For 15 crystals that contain yttrium I calculated the mean nearest-neighbour distance and elastic constant C12 with PET-OMAD-S, using UPET, and collected the results below.

| crystal | structure | mean nearest-neighbour distance (Å) | C12 (GPa) |
|---|---|---|---|
| LaYRu6B4 | P6/mmm | 2.31 | 192.62 |
| YRu3B2 | P6/mmm | 2.31 | 191.05 |
| YGaBiN3 | P3m1 | 2.30 | 183.16 |
| Y3Ga2InN6 | P3m1 | 2.09 | 97.66 |
| YPtP | half-Heusler | 2.70 | 91.57 |
| Y2Sc2InN5 | I4/mmm | 2.25 | 77.69 |
| YPtSb | half-Heusler | 2.83 | 71.86 |
| YAu | CsCl type | 3.07 | 69.13 |
| LaYS3 | P3m1 | 2.78 | 64.97 |
| CaYCu3S4 | P-43m | 2.48 | 54.19 |
| YGa2 | P6/mmm | 2.65 | 53.70 |
| Y2AlP3 | P-6m2 | 2.70 | 53.56 |
| YTe | WC type | 3.07 | 29.60 |
| Y3Si2Br | P-3m1 | 2.85 | 22.27 |
| YSe | rock salt | 2.84 | 14.75 |

There is a rough inverse trend. A larger mean nearest-neighbour distance usually comes with a lower elastic constant C12. This does not hold for YPtSb and YGa2, though: the mean nearest-neighbour distance of YPtSb is larger (2.83 Å compared with 2.65 Å), yet its elastic constant C12 is higher than that of YGa2 (71.86 GPa compared with 53.70 GPa).